The mean nearest-neighbour distance and c-axis Drude plasma energy listed here for 12 crystals of two elements are calculated values (PBE, VASP 6.6.1).

| crystal | mean nearest-neighbour distance (Å) | c-axis Drude plasma energy (eV) |
|---|---|---|
| Co3Ru (P-6m2) | 2.499 | 4.64 |
| NiPd (P4/nmm) | 2.534 | 5.22 |
| AlCu (P4/nmm) | 2.563 | 8.40 |
| RhRu (P4/mmm) | 2.687 | 9.24 |
| FePt (P4/mmm) | 2.695 | 6.01 |
| CuPt (I4_1/amd) | 2.698 | 4.42 |
| AgIr (P4/nmm) | 2.710 | 3.85 |
| RhIr (P4/nmm) | 2.717 | 8.36 |
| LiAg (P4/mmm) | 2.749 | 7.41 |
| TaW2 (P-3m1) | 2.781 | 7.18 |
| MnAu4 (I4/m) | 2.861 | 6.25 |
| AgSn3 (P-6m2) | 3.105 | 6.05 |

No pattern connecting c-axis Drude plasma energy and mean nearest-neighbour distance emerges from this table. No crystal in the table exceeds AgSn3 in mean nearest-neighbour distance (3.105 Å), and none falls below Co3Ru (2.499 Å).